Below, 13 point defects in crystals that contain germanium with their maximum gap near the Fermi level, change in volume per atom and distance to the site's neighbours, each value calculated at the PBE level in the unnamed code.

```
crystal     crystal structure                      defect  max. gap near the Fermi level (eV)  change in volume (%)  mean distance to neighbours (Å)
Sc2ZnGeO6                  R3                     2.38% F                               2.943                  -0.7                            2.293
Si5Ge3                  P-43m  As-doped, cell of 64 atoms                               0.565                   0.0                            2.456
SiGe                    P-6m2  Al-doped, cell of 36 atoms                               0.306                   0.6                            2.457
Si2Ge                      Cm  Ga-doped, cell of 24 atoms                               0.353                   0.7                            2.428
Si5GeN8                    Pm   O-doped, cell of 42 atoms                               3.330                   0.9                            1.842
MgGeSnO5                 Amm2   N-doped, cell of 48 atoms                               1.216                   1.0                            2.050
HfGe5N8                    Pm   C-doped, cell of 28 atoms                               0.639                   1.2                            1.925
Si5GeC4                   I-4  Sn-doped, cell of 40 atoms                               0.935                   2.3                            2.182
ScInSiGeO7                 P1   F-doped, cell of 33 atoms                               2.618                   2.4                            1.825
Si3GeO8                  C2/m                     4.17% F                               2.603                   2.6                            1.979
GeSnP4O14                  P1                      25% Si                               3.815                   3.7                            1.629
Si3Ge2SnN8                 Pm  Hf-doped, cell of 28 atoms                               2.059                   5.2                            2.022
LaYGeO5                    Pc  As-doped, cell of 32 atoms                               1.701                   5.4                            2.304
```

- The largest distance to the site's neighbours in the table belongs to Al-doped SiGe (2.457 Å), the smallest to GeSnP4O14 with 25% Si (1.629 Å).
- Sorting by maximum gap near the Fermi level roughly reverses the order by distance to the site's neighbours, with a larger maximum gap near the Fermi level usually meaning a smaller distance to the site's neighbours.
- Sc2ZnGeO6 with 2.38% F and C-doped HfGe5N8 do not fit the tendency. The maximum gap near the Fermi level of Sc2ZnGeO6 with 2.38% F is larger (2.943 eV against 0.639 eV), while its distance to the site's neighbours is larger (2.293 Å against 1.925 Å).
- Splitting the table, the 3 crystals that contain tin average 1.900 Å in distance to the site's neighbours, against 2.169 Å for all others.